Band gap, transverse speed of sound and lattice parameter c of crystals of space group I-42d that contain arsenic

This table collects band gap, transverse speed of sound and lattice parameter c for 6 crystals of space group I-42d that contain arsenic, each calculated with PBEsol in Quantum ESPRESSO.

| crystal | band gap (eV) | transverse speed of sound (km/s) | c (Å) |
|---|---|---|---|
| Al2AsP | 1.357 | 3.73 | 11.14 |
| GaAlAs2 | 1.164 | 3.03 | 11.35 |
| MgSiAs2 | 1.061 | 2.74 | 10.62 |
| GaBAs2 | 0.761 | 3.62 | 10.18 |
| MgGeAs2 | 0.670 | 2.44 | 11.06 |
| GaInAs2 | 0.000 | 2.46 | 11.68 |

As a rule, the entries with a higher transverse speed of sound are also those with a larger band gap. GaBAs2 and GaAlAs2 go against this: GaBAs2 has the higher transverse speed of sound of the two (3.62 km/s against 3.03 km/s), yet its band gap is smaller, 0.761 eV against 1.164 eV. Close in transverse speed of sound, at 2.44 km/s and 2.46 km/s, the crystals MgGeAs2 and GaInAs2 are far apart in band gap, at 0.670 eV and 0.000 eV. The transverse speed of sound is highest for Al2AsP and lowest for MgGeAs2, at 3.73 km/s and 2.44 km/s respectively.